**Band gap, volume per atom and formation energy across crystals that contain caesium**

Here we have 10 crystals that contain caesium, and the table gives their band gap, volume per atom and formation energy as we calculate them with MS2 in VASP. A calculation like this does not settle whether all these crystals can be made. Some of them exist only on paper.

```
crystal              structure  band gap (eV)  volume per atom (Å³)  formation energy (eV/atom)
CsRbNa2Be2F8                P3           6.76                17.119                      -3.026
CsLuC2O6                  C2/c           4.89                15.101                      -2.183
CsLaS2                    R-3m           2.78                32.560                      -2.026
Cs2SnSe3                  C2/m           2.32                41.371                      -1.030
CsCdCl3       cubic perovskite           2.24                29.212                      -1.573
Cs2PbSe3                  C2/m           1.39                42.294                      -0.851
CsSnBrCl2               P4/mmm           0.56                36.139                      -1.441
Cs3KAu4                  Im-3m           0.26                36.829                      -0.068
CsSnI2Br                P4/mmm           0.26                45.002                      -1.157
CsK3Au4                  Im-3m           0.00                32.593                      -0.038
```

CsSnI2Br has the largest volume per atom in the table, 45.002 Å³, and CsLuC2O6 has the smallest, 15.101 Å³. If we compare any two crystals, the one with the larger volume per atom most often has the higher formation energy as well. Compare CsSnI2Br with CsK3Au4. With 45.002 Å³ against 32.593 Å³, CsSnI2Br has the larger volume per atom, yet its formation energy of -1.157 eV/atom comes out lower than the -0.038 eV/atom we find for CsK3Au4. If we split the table, the 3 crystals that contain tin average 40.837 Å³ in volume per atom, while the rest average 29.387 Å³.